**Calculated band gap and density for crystals that contain sulfur**

This table gives calculated band gap and density for 14 crystals that contain sulfur. All values come from HSE06 calculations that we run in VASP.

| crystal | band gap (eV) | density (g/cm³) |
|---|---|---|
| ZnAg2SiS4 (I-4) | 2.82 | 4.319 |
| ZnCd3Se3S (Amm2) | 1.54 | 5.243 |
| AlGaTeS2 (P4_3) | 3.25 | 3.690 |
| LiTaS3 (R3c) | 1.66 | 4.967 |
| CdCu2GeS4 (I-42m) | 1.72 | 4.551 |
| Ga2S3 (Cc) | 3.01 | 3.541 |
| MgAg2SnTe3S (Cc) | 0.86 | 5.177 |
| GeS2 (P4_12_12) | 2.97 | 3.117 |
| MgHgS2 (R-3m) | 2.61 | 4.928 |
| SnS2 (I-42d) | 3.14 | 3.405 |
| Zn6TeS5 (P31m) | 2.82 | 4.421 |
| InTlAg2S4 (I-4) | 0.99 | 5.450 |
| Ga3InS6 (P1) | 2.95 | 3.716 |
| MgZnS2 (Pmc2_1) | 3.86 | 2.998 |

Most crystals follow one pattern here: the higher the density, the smaller the band gap. The trend breaks for AlGaTeS2 and GeS2. Although the density of AlGaTeS2 is higher (3.690 g/cm³, compared with 3.117 g/cm³ for GeS2), the band gap of AlGaTeS2 is larger (3.25 eV, compared with 2.97 eV).

At 5.450 g/cm³, the density of InTlAg2S4 is the highest density in the table. The lowest density belongs to MgZnS2, with 2.998 g/cm³. Taking the 3 crystals that contain silver as one group, we obtain a mean density of 4.982 g/cm³. The other crystals give 4.052 g/cm³.